**Calculated density, mean nearest-neighbour distance and density of states near the Fermi level of crystals that contain ruthenium**

Table entries give the density, mean nearest-neighbour distance and density of states near the Fermi level for 11 crystals that contain ruthenium. These values come from PBEsol calculations carried out in VASP 6.6.1. The mean atomic mass is not a calculated result. It follows directly from the chemical formula.

\begin{tabular}{lrrrrr}
\hline
crystal & structure & density (g/cm³) & mean nearest-neighbour distance (Å) & DOS within 0.2 eV of the Fermi level (states/eV per atom) & mean atomic mass (u) \\
\hline
Ru4Mo & P-6m2 & 12.1 & 2.647 & 0.94 & 100 \\
PtRu5 & P-3m1 & 14.2 & 2.630 & 1.03 & 117 \\
NiRu2 & P4/nmm & 11.6 & 2.549 & 1.23 & 87 \\
Hf3Ru3BiAsP & P-6 & 12.8 & 2.546 & 0.45 & 128 \\
Al3Cu2Ru & Fmm2 & 6.3 & 2.418 & 0.44 & 52 \\
Ru6SiGe2 & P-6 & 10.4 & 2.405 & 0.79 & 87 \\
RuSnS4 & Cmmm & 4.8 & 2.370 & 0.56 & 58 \\
CoNiRuSi6 & P3m1 & 5.3 & 2.315 & 0.35 & 43 \\
ZrRuN & P4/nmm & 8.4 & 2.120 & 0.94 & 69 \\
KCeRu2O6 & P4/mmm & 6.7 & 2.086 & 1.02 & 48 \\
VRuO4 & Cmmm & 6.0 & 1.901 & 0.58 & 36 \\
\hline
\end{tabular}

The mean nearest-neighbour distance ranges from 1.901 Å for VRuO4 to 2.647 Å for Ru4Mo. Crystals with a higher mean atomic mass tend to have a larger mean nearest-neighbour distance as well. Hf3Ru3BiAsP and Ru4Mo run against this tendency. Hf3Ru3BiAsP has the higher mean atomic mass (128 u against 100 u), yet its mean nearest-neighbour distance is smaller (2.546 Å against 2.647 Å).